All entries in the table come from PBE calculations in GPAW and give the mean nearest-neighbour distance, density of states near the Fermi level and work function of 18 films with (110) faces that contain ruthenium.

| crystal | crystal structure | film | mean nearest-neighbour distance (Å) | DOS within 0.2 eV of the Fermi level (states/eV per atom) | work function (eV) |
|---|---|---|---|---|---|
| Co2RhRu(110) | P4/mmm | 7.4 Å | 2.5013 | 1.7 | 4.828 |
| Fe2RhRu(110) | – | 8 Å, Rh at the surface | 2.5423 | 1.5 | 4.809 |
| FeRu(110) | CsCl type | 8.4 Å | 2.5334 | 1.5 | 4.802 |
| Fe3Ni5Ru2(110) | – | 9 Å, Ru at the surface | 2.4936 | 1.1 | 4.798 |
| Al3Ru5Si2(110) | – | 11 Å, Si at the surface | 2.5426 | 0.8 | 4.753 |
| AlRu(110) | – | 11 Å, Al at the surface | 2.5895 | 1.0 | 4.707 |
| Ti2Al3Ru5(110) | – | 11 Å, Ti at the surface | 2.5831 | 0.7 | 4.699 |
| Ni2Ru5(110) | – | 9 Å, Ni at the surface | 2.5400 | 1.6 | 4.635 |
| Al3NiRu(110) | I4mm | 4.4 Å | 2.4794 | 0.6 | 4.594 |
| HfAlRu2(110) | – | 9 Å, Al at the surface | 2.6379 | 0.6 | 4.548 |
| HfTiRu2(110) | – | 9 Å, Ti at the surface | 2.6430 | 0.8 | 4.426 |
| Ru(110) | – | 9 Å, Ru at the surface | 2.5865 | 1.4 | 4.319 |
| TiTaRu2(110) | P4/mmm | 4.4 Å | 2.5778 | 0.8 | 4.289 |
| ZrHfRu2(110) | – | 9 Å, Zr at the surface | 2.7451 | 0.7 | 4.250 |
| ScHfRu2(110) | P4/mmm | 4.6 Å | 2.6417 | 1.1 | 4.137 |
| Fe2Ru5(110) | – | 9 Å, Fe at the surface | 2.5556 | 1.4 | 4.058 |
| Hf2NiRu(110) | Heusler | 4.5 Å | 2.5987 | 0.8 | 3.808 |
| YRuBi(110) | half-Heusler | 9.4 Å | 2.7289 | 1.1 | 3.548 |

The mean nearest-neighbour distance is usually smaller where the work function is larger. The trend does not hold for HfAlRu2(110) and Fe2Ru5(110), among others: HfAlRu2(110) has the larger work function of the two (4.548 eV against 4.058 eV) but a larger mean nearest-neighbour distance (2.6379 Å against 2.5556 Å). Al3NiRu(110) sits at the bottom of the mean nearest-neighbour distance range with 2.4794 Å, and ZrHfRu2(110) at the top with 2.7451 Å.